# Table of electron affinity and band gap for films with (001) faces

This table covers 12 films with (001) faces. It gives their electron affinity and band gap, calculated with PW91. The program was VASP 6.6.1. A relaxation with PBE preceded these calculations.

| crystal | crystal structure | film | electron affinity (eV) | band gap (eV) |
|---|---|---|---|---|
| Na3HF2(001) | C2/m | 12.7 Å | 0.8 | 3.860 |
| Ba2HfO4(001) | I4/mmm | 20.4 Å | 1.0 | 2.736 |
| MgHf2O5(001) | Cmcm | 10.5 Å | 2.0 | 3.540 |
| LuScO3(001) | C2/m | 17.6 Å | 2.4 | 3.786 |
| HfO2(001) | I4_1/amd | 13.2 Å | 2.5 | 3.458 |
| ZrO2(001) | I4_1/amd | 16.2 Å | 2.9 | 3.101 |
| Al2O3(001) | C2/m | 22.0 Å | 3.8 | 2.820 |
| TiO2(001) | rutile | 7.4 Å | 4.3 | 1.490 |
| OsS2(001) | Pa-3 | 11.3 Å | 4.6 | 0.377 |
| SiO2(001) | P4_12_12 | 7.1 Å | 4.7 | 3.476 |
| SnS2(001) | Fd-3m | 10.6 Å | 5.2 | 0.900 |
| GeO2(001) | P4_12_12 | 7.3 Å | 6.2 | 1.934 |

There is a negative tendency. Where the electron affinity is larger, the band gap is mostly smaller. Compare SiO2(001) and Ba2HfO4(001). The electron affinity of SiO2(001) is larger: 4.7 eV against 1.0 eV. But its band gap is larger: 3.476 eV against 2.736 eV. Crystals that contain oxygen: 9 entries, mean band gap 2.927 eV. All others: mean band gap 1.712 eV. The band gap is largest for Na3HF2(001), 3.860 eV, and smallest for OsS2(001), 0.377 eV.